For 12 crystals that contain oxygen, band gap, mean nearest-neighbour distance and density were calculated with mBEEF, using VASP. The table gives the results. Mean atomic mass is a property of the formula, not a result of these runs.

```
crystal            mean atomic mass (u)  band gap (eV)  mean nearest-neighbour distance (Å)  density (g/cm³)
MgFe3O4 (Pm-3m)                    32.0           0.00                                2.135              5.5
Mg3FeO4 (Pm-3m)                    24.1           0.00                                2.113              4.2
SrTiO3 (I4/mcm)                    36.7           2.35                                2.109              5.1
SrRuO3 (I4/mcm)                    47.3           0.00                                2.105              6.4
SrEuTi2O6 (I-42m)                  43.1           0.00                                2.090              6.0
SrCaTi2O6 (I-42m)                  31.9           2.59                                2.073              4.5
IrO2 (rutile)                      74.7           0.00                                1.955             11.8
LiTaO3 (R3c)                       47.2           4.40                                1.916              7.5
LuVO4 (I4_1/a)                     48.3           2.88                                1.823              7.0
ScVO4 (I4_1/a)                     26.6           2.77                                1.809              4.2
HfSiO4 (I4_1/amd)                  45.1           5.99                                1.699              7.0
SiO2 (P4_12_12)                    20.0           6.28                                1.605              2.3
```

11.8 g/cm³ for IrO2 is the highest density listed. The lowest is 2.3 g/cm³, for SiO2. Mostly, the mean atomic mass is higher in crystals whose density is higher. Against the trend, LiTaO3 has a higher density than LuVO4, 7.5 g/cm³ against 7.0 g/cm³, and a mean atomic mass that is lower, 47.2 u against 48.3 u. The heavier atoms of LuVO4 would raise its density, but they take up more room: 11.44 Å³ per atom, versus 10.44 Å³ for LiTaO3. Since density is mean atomic mass over volume per atom, this is what makes LuVO4 the less dense crystal.